Here we list 11 crystals that contain germanium together with their minimum direct gap and mean nearest-neighbour distance. The values are results of LDA calculations that we run in VASP. We take the mean atomic mass from the formula, not from the calculations.

```
crystal    structure  minimum direct gap (eV)  mean atomic mass (u)  mean nearest-neighbour distance (Å)
Si3GeO8         Cmmm                      4.0                    24                                1.777
SiGeO4         I-4m2                      4.2                    27                                1.788
SiGe3O8           C2                      3.5                    31                                1.707
Zr2TiGeO8       Pmm2                      2.1                    36                                1.934
ZrGeO4          Pmmn                      1.3                    38                                1.941
Ga2Ge2O5       P-3m1                      1.0                    41                                2.098
Si2Ge           Imma                      0.8                    43                                2.359
SiGe            Imm2                      0.4                    50                                2.380
YTaGe2O6       Fm-3m                      1.4                    51                                2.158
Ru2Ge3         P-4c2                      0.3                    84                                2.387
GeSnTe2          R3m                      0.3                   112                                2.962
```

Most crystals that have a larger mean nearest-neighbour distance show a smaller minimum direct gap. One departure is seen for SiGeO4, whose mean nearest-neighbour distance of 1.788 Å is larger than the 1.707 Å of SiGe3O8, while its minimum direct gap of 4.2 eV is larger than the 3.5 eV of SiGe3O8. On average, the minimum direct gap comes to 2.5 eV for the 7 crystals that contain oxygen and to 0.5 eV for the rest.